Results: Debye temperature, Poisson's ratio and volume per atom for crystals of space group C222

Below are the Debye temperature, Poisson's ratio and volume per atom for 14 crystals of space group C222. All values are my own calculations, done with MACE-MPA-0 in MACE.

```
crystal      elastic Debye temperature (K)  Poisson's ratio  volume per atom (Å³)
Ti3SnO8                              499.5           0.3618                 12.40
Cr2WSi6                              678.5           0.2256                 12.56
HfGe2SnO8                            447.9           0.3253                 12.63
Hf2NbVO8                             345.5           0.3799                 13.65
ZrHfMo2O8                            344.9           0.3970                 14.18
Ti2NbSi6                             715.5           0.2262                 14.27
ZrHf3O8                              334.8           0.3793                 14.44
V2Zn5Al                              319.3           0.3489                 14.50
Ti2MoSi4Ge2                          616.5           0.2167                 14.50
Ta2NbSi6                             597.5           0.2410                 14.52
ZrTa2Si6                             548.5           0.2453                 15.01
Al8Cu3Ru                             419.6           0.3321                 15.13
TiV2WGe8                             466.5           0.2253                 15.16
Ti2NbO6                              258.4           0.4225                 21.70
```

Of all entries, Ti2NbO6 comes out with the highest Poisson's ratio (0.4225). The lowest Poisson's ratio is that of Ti2MoSi4Ge2, at 0.2167. As a rule in this table, a higher Debye temperature goes together with a lower Poisson's ratio. I note Hf2NbVO8 against V2Zn5Al as an exception: the Debye temperature is 345.5 K vs. 319.3 K, so the Debye temperature of Hf2NbVO8 is higher, while its Poisson's ratio, 0.3799, is higher than the 0.3489 I get for V2Zn5Al. I split the table: the 5 crystals that contain silicon average 0.2310 in Poisson's ratio, the remaining ones 0.3525.